Calculated values of the band gaps are presented for 7 crystals of space group Pmm2. The calculations were carried out with GPAW 26.7.0 at the PBEsol level. Prior to these calculations, all structures were relaxed using LDA. The mean atomic mass listed in the table is obtained from the composition alone and not from the calculations. It is well established that PBEsol tends to underestimate band gaps relative to experiment.

| crystal | mean atomic mass (u) | band gap (eV) |
|---|---|---|
| KTiSeS | 49.5 | 0.000 |
| BaSrZr2O6 | 50.3 | 3.256 |
| CaZr2PbO6 | 52.6 | 3.287 |
| SrZr2PbO6 | 57.3 | 3.433 |
| Hf3TiO8 | 59.3 | 2.693 |
| BaZr2PbO6 | 62.3 | 3.366 |
| Li3ZnPt3Ge | 93.0 | 0.000 |

The series CaZr2PbO6 3.287 eV, SrZr2PbO6 3.433 eV, BaZr2PbO6 3.366 eV differs only in one element, taken from successive rows of the same group, yet shows no monotonic trend in the band gap. Within this set, the band gap shows no evident dependence on the mean atomic mass.